Below, 7 films that contain scandium with their minimum direct gap, surface energy and electron affinity, each value calculated at the LDA level in CP2K.

```
crystal          crystal structure   film  minimum direct gap (eV)  surface energy (J/m²)  electron affinity (eV)
ScAsO4(110)               I4_1/amd  7.1 Å                      3.3                  1.084                   4.725
Sc2GeTe3Se(100)               Imm2  8.6 Å                      0.5                  0.376                   4.501
Sc2GeTe4(100)                I-4m2  8.7 Å                      0.6                  0.424                   4.489
YSc2N3(010)                   Immm  4.6 Å                      0.3                  1.318                   3.054
YSc2AlN4(11-20)                R3m  7.9 Å                      0.6                  2.696                   2.951
ScZnAlO4(11-20)                R3m  6.5 Å                      2.7                  0.585                   2.945
KScO2(11-20)                  R-3m  4.8 Å                      2.3                  1.492                   1.671
```

The largest minimum direct gap in the table belongs to ScAsO4(110) (3.3 eV), the smallest to YSc2N3(010) (0.3 eV). Knowing the minimum direct gap of a crystal here tells you little about its surface energy.